With PBEsol in Quantum ESPRESSO 7.5, the density and volume per atom were calculated for 15 crystals that contain carbon. The results are listed in the table. The mean atomic mass is not a result of the calculations. It follows from the formula.

| crystal | structure | mean atomic mass (u) | density (g/cm³) | volume per atom (Å³) |
|---|---|---|---|---|
| CO2 | P4_32_12 | 14.7 | 3.2 | 7.6 |
| CaCN2 | P6_3/mmc | 20.0 | 2.3 | 14.3 |
| Al2CO | P-4m2 | 20.5 | 3.1 | 11.1 |
| FeCN2 | P-6m2 | 24.0 | 4.1 | 9.7 |
| Ti3C2 | P6_3/mmc | 33.5 | 4.6 | 12.0 |
| NbAlC2 | P4/mmm | 36.0 | 5.7 | 10.4 |
| Sc3GeC2 | P6_3/mmc | 38.6 | 4.2 | 15.1 |
| Ti3VWC5 | R3m | 43.8 | 7.5 | 9.7 |
| Ti2GeC | P6_3/mmc | 45.1 | 5.8 | 13.0 |
| Ti2CrWC4 | R-3m | 47.5 | 8.3 | 9.5 |
| Zr2CN | Fd-3m | 52.1 | 7.1 | 12.3 |
| Nb8C3N5 | Amm2 | 53.1 | 8.1 | 10.9 |
| TaNbVC3 | P-6 | 60.1 | 9.2 | 10.9 |
| Ta4Nb3C7 | R3m | 77.6 | 11.8 | 11.0 |
| Ta5Al2C3 | R-3m | 99.5 | 12.3 | 13.5 |

The density and the mean atomic mass tend to rise together. A higher density is mostly found with a higher mean atomic mass. CO2 is an exception. Its density is higher than that of CaCN2 (3.2 g/cm³ against 2.3 g/cm³). Yet its mean atomic mass, 14.7 u, is lower than that of CaCN2, 20.0 u. CaCN2 is less dense than CO2, although its atoms are heavier. This is explained by the room they take up. The volume per atom is 14.3 Å³ for CaCN2, against 7.6 Å³ for CO2. Since density is mean atomic mass divided by volume per atom, the larger volume accounts for the difference. The density ranges from 2.3 g/cm³ for CaCN2 to 12.3 g/cm³ for Ta5Al2C3. If only the 3 crystals that contain tantalum are taken, the mean density is 11.1 g/cm³. For the others, the mean is 5.3 g/cm³.

Calculations of this kind do not show whether all of these crystals can be made. Some of them exist only on paper.